### Point defects in crystals that contain germanium: density of states near the Fermi level, distance to the site's neighbours and change in volume per atom

This page collects calculated density of states near the Fermi level, distance to the site's neighbours and change in volume per atom for 9 point defects in crystals that contain germanium. The calculations used rev-vdW-DF2 in Quantum ESPRESSO.

```
crystal,crystal structure,defect,DOS within 0.4 eV of the Fermi level (states/eV per atom),mean distance to neighbours (Å),change in volume (%)
GeSnSe4,P2/m,"Sb-doped, cell of 24 atoms",0.33,2.7366,4.471
GeSe2,CdI2 type,"Sb-doped, cell of 27 atoms",0.32,2.7168,2.100
GaGe2SbTe5,P3m1,25% In,0.32,3.0265,1.490
GaGe2BiTe5,P3m1,5% Br,0.37,3.2008,0.625
Si3Ge5Sn3C,P3m1,6.67% Al,0.10,2.5038,0.433
Ti2Ge2Te5,P-3m1,12.5% Al,0.69,3.0232,-0.157
InGe2SbTe5,P3m1,20% Bi,0.40,2.7962,-0.206
ScGe2BiTe5,R3m,12.5% Al,0.32,2.7361,-0.846
Sc2GeTe4,R3m,25% P,0.29,2.4790,-9.661
```

Ti2Ge2Te5 with 12.5% Al has the highest density of states near the Fermi level here (0.69 states/eV per atom). Si3Ge5Sn3C with 6.67% Al has the lowest (0.10 states/eV per atom). In this table, density of states near the Fermi level and distance to the site's neighbours tend to rise together. Compare Sb-doped GeSnSe4 (density of states near the Fermi level 0.33 states/eV per atom, distance to the site's neighbours 2.7366 Å) with GaGe2SbTe5 with 25% In (density of states near the Fermi level 0.32 states/eV per atom, distance to the site's neighbours 3.0265 Å). Here the crystal with the higher density of states near the Fermi level has the smaller distance to the site's neighbours. 6 crystals in the table contain tellurium. Their mean density of states near the Fermi level is 0.40 states/eV per atom, compared with 0.25 states/eV per atom for the remaining ones.